### Crystals of three elements, calculated band gap and volume per atom

Below are calculated values of the band gap and volume per atom for 6 crystals of three elements. The method throughout was HSE12, run in VASP 6.6.1. Unlike the other columns, the mean atomic mass is not a computed quantity but follows from the formula.

| crystal | band gap (eV) | volume per atom (Å³) | mean atomic mass (u) |
|---|---|---|---|
| MgSnAs2 (I-42d) | 1.56 | 27.33 | 73 |
| BaSnO3 (cubic perovskite) | 3.22 | 13.91 | 61 |
| HgCdTe2 (P3m1) | 0.85 | 35.11 | 142 |
| BaZrO3 (cubic perovskite) | 5.21 | 14.66 | 55 |
| MgSiAs2 (I-42d) | 2.04 | 23.15 | 51 |
| AlAgS2 (I-42d) | 3.56 | 21.28 | 50 |

For volume per atom, the extremes are HgCdTe2 at 35.11 Å³ and BaSnO3 at 13.91 Å³, the former being the largest and the latter the smallest in the set. Where the volume per atom is larger, the band gap is mostly smaller, though not in every case. Compare BaZrO3 and BaSnO3. Although BaZrO3 has the larger volume per atom (14.66 Å³, with 13.91 Å³ for BaSnO3), its band gap is larger, at 5.21 eV against 3.22 eV.